I ran revTPSS calculations in VASP 6.6.1 for 14 films with (11-20) faces, and the table gives their electron affinity and minimum direct gap. Before these calculations, I relaxed the crystal structures with PBE.

| crystal | crystal structure | film | electron affinity (eV) | minimum direct gap (eV) |
|---|---|---|---|---|
| BaSrF4(11-20) | R-3m | 4.3 Å | 0.875 | 6.019 |
| LaCuO2(11-20) | – | 8 Å, La at the surface | 1.405 | 2.294 |
| Li4SeS(11-20) | R-3m | 4.2 Å | 1.672 | 3.633 |
| NaBiS2(11-20) | R-3m | 8.1 Å | 2.847 | 2.170 |
| CdPbTeSe(11-20) | R3m | 8.7 Å | 3.383 | 1.931 |
| Mg4CdS5(11-20) | R3m | 8.1 Å | 3.388 | 2.879 |
| SiGe(11-20) | P-3m1 | 11.9 Å, H-capped | 3.549 | 1.109 |
| SnPbTeS(11-20) | R3m | 8.8 Å | 3.572 | 1.124 |
| Al4SbAs2P(11-20) | R3m | 4.1 Å | 3.677 | 2.037 |
| AlIn2AsP2(11-20) | P3m1 | 8.3 Å | 3.925 | 1.544 |
| LiCoO2(11-20) | P6_3mc | 5.7 Å | 4.495 | 0.350 |
| B2SbAs(11-20) | R3m | 7.2 Å | 4.610 | 0.867 |
| CdMoSnO6(11-20) | P312 | 5.3 Å | 4.879 | 2.631 |
| InN(11-20) | wurtzite | 9.0 Å | 4.895 | 0.444 |

- Of the crystals in the table, InN(11-20) has the largest electron affinity, at 4.895 eV, and BaSrF4(11-20) has the smallest electron affinity, at 0.875 eV.
- Crystals with a larger minimum direct gap mostly have a smaller electron affinity.
- An exception to this is CdMoSnO6(11-20). Its minimum direct gap (2.631 eV) is larger than that of SiGe(11-20) (1.109 eV), yet its electron affinity (4.879 eV) is larger than the 3.549 eV of SiGe(11-20).